Density of states near the Fermi level and mean nearest-neighbour distance of crystals of space group P-3m1 that contain tin

The table below lists the density of states near the Fermi level and mean nearest-neighbour distance of 15 crystals of space group P-3m1 that contain tin, all calculated with PBE in VASP 6.6.1.

```
crystal     DOS within 0.2 eV of the Fermi level (states/eV per atom)  mean nearest-neighbour distance (Å)
ZnCu2SnO4                                                        0.63                                1.911
Cu2SiSnO4                                                        0.31                                1.946
LiNiSn2                                                          0.46                                2.644
CoNi2Sn6                                                         0.46                                2.696
ZnPtSn2                                                          0.41                                2.701
GeSn2                                                            0.11                                2.702
CuPdSn2                                                          0.35                                2.711
CuAg3Sn4                                                         0.38                                2.768
LiAgSn2                                                          0.39                                2.782
InAuSn2                                                          0.37                                2.928
In2AuSn                                                          0.46                                2.936
AuSn2Sb                                                          0.48                                2.962
HgSn2Te2Se                                                       0.37                                3.079
In2AgSn                                                          0.43                                3.100
SrSn2Sb2                                                         0.52                                3.108
```

The density of states near the Fermi level ranges from 0.11 states/eV per atom for GeSn2 up to 0.63 states/eV per atom for ZnCu2SnO4. If you sort the crystals by density of states near the Fermi level, the mean nearest-neighbour distance jumps around without any clear trend.